# Calculated volume per atom and transverse speed of sound of crystals of space group R-3m

This table lists 10 crystals of space group R-3m together with their volume per atom and transverse speed of sound, each computed with PET-OMat-S as implemented in UPET.

```
crystal,volume per atom (Å³),transverse speed of sound (km/s)
MgSnN2,11.552,4.213
Ta5W2C7,11.020,3.388
Al3Co2Ni2,12.388,3.223
Fe2PI,16.271,2.485
TiTaSi2,16.769,2.241
In2Co3Te2,19.180,2.205
PtGeO2,12.690,2.090
NaSbTe2,32.419,1.735
ZnSnSe2,23.467,1.629
LuTlTe2,34.256,1.549
```

On the whole, the data show an inverse tendency, with a smaller volume per atom mostly found alongside a higher transverse speed of sound. Comparing TiTaSi2 with PtGeO2 illustrates a departure from the trend. With a transverse speed of sound of 2.241 km/s against 2.090 km/s, TiTaSi2 might be expected to follow the pattern, yet its volume per atom of 16.769 Å³ is larger than the 12.690 Å³ found for PtGeO2. Averaged over the 3 crystals that contain tellurium, the volume per atom is 28.618 Å³. For the other crystals the mean is 14.880 Å³.